**Crystals of space group P3m1: calculated minimum optical phonon frequency, maximum zone-centre phonon frequency without LO shift and volume per atom**

The table below lists the minimum optical phonon frequency, maximum zone-centre phonon frequency without LO shift and volume per atom of 8 crystals of space group P3m1, all of which were calculated with PET-OMAD-S in UPET.

| crystal | min. optical phonon at Γ (cm⁻¹) | max. phonon at Γ, no LO shift (cm⁻¹) | volume per atom (Å³) |
|---|---|---|---|
| HfW5CN5 | 32.9 | 697.20 | 10.509 |
| TaNbVN3 | 142.3 | 628.46 | 9.955 |
| Zr2MoC2N | 127.5 | 625.62 | 11.541 |
| LaYO3 | 128.9 | 444.29 | 14.887 |
| Cu3TeSe2 | −34.6 | 226.43 | 20.343 |
| InAu2Pd | 60.5 | 205.81 | 17.554 |
| Ga2InBiSb2 | 30.1 | 202.45 | 31.570 |
| GaInBi2 | 21.9 | 164.95 | 34.783 |

The volume per atom spans a range from 9.955 Å³ for TaNbVN3 up to 34.783 Å³ for GaInBi2. The volume per atom and the maximum zone-centre phonon frequency without LO shift broadly move in opposite directions, so that crystals whose volume per atom is larger usually have a lower maximum zone-centre phonon frequency without LO shift. Not all crystals follow the trend, as HfW5CN5 and TaNbVN3 show. The volume per atom is larger for HfW5CN5 (10.509 Å³ versus 9.955 Å³), but the maximum zone-centre phonon frequency without LO shift of HfW5CN5, 697.20 cm⁻¹, is higher than that of TaNbVN3, 628.46 cm⁻¹. The mean volume per atom amounts to 27.969 Å³ among the 3 crystals that contain indium and to 13.447 Å³ among the remaining ones.

In the table of phonon frequencies that follows, a negative entry stands for an imaginary frequency. Where such a value occurs, the structure is not stable in the form in which it was computed.